For 16 films with (001) faces, we calculated the work function, mean nearest-neighbour distance and maximum atomic spin moment with PBEsol, running VASP. Here is what came out.

```
crystal         crystal structure                     film  work function (eV)  mean nearest-neighbour distance (Å)  max. spin moment of an atom (μB)
Ni2Pt(001)                   P2/m                   18.8 Å                5.39                                 2.51                               0.8
MnO2(001)                  rutile                    7.1 Å                5.57                                 1.79                               2.6
AlCo2Ru2(001)                   –   7 Å, Co at the surface                4.50                                 2.51                               2.0
MnAu2(001)                 I4/mmm                    8.6 Å                4.92                                 2.74                               4.0
AlCo3(001)                      –   8 Å, Al at the surface                4.73                                 2.42                               1.5
Fe2Si(001)                 I4/mmm                    8.8 Å                4.64                                 2.36                               2.2
Ni2CuPd(001)                    –   9 Å, Cu at the surface                4.81                                 2.44                               0.6
Fe2MoB4(001)                 Immm                   18.8 Å                4.68                                 1.93                               1.6
Mn3Co2O5(001)                   –  11 Å, Co at the surface                3.97                                 2.02                               4.0
MnCu2Sn(001)                 Cmcm                    4.3 Å                4.38                                 2.60                               3.7
Mg3Ni2O5(001)                   –  10 Å, Ni at the surface                4.64                                 2.06                               1.3
FeCo4(001)                   C2/m                   10.5 Å                4.66                                 2.38                               2.4
Co(001)                         –  10 Å, Co at the surface                4.77                                 2.41                               1.8
Fe(001)                       fcc                    3.6 Å                4.84                                 2.41                               2.6
Fe2CoO3(001)               I4/mmm                   19.0 Å                3.97                                 2.08                               3.7
Co4Pt2Rh3(001)                  –  12 Å, Pt at the surface                5.38                                 2.52                               1.8
```

The work function and the mean nearest-neighbour distance don't seem to be connected in any clear way here.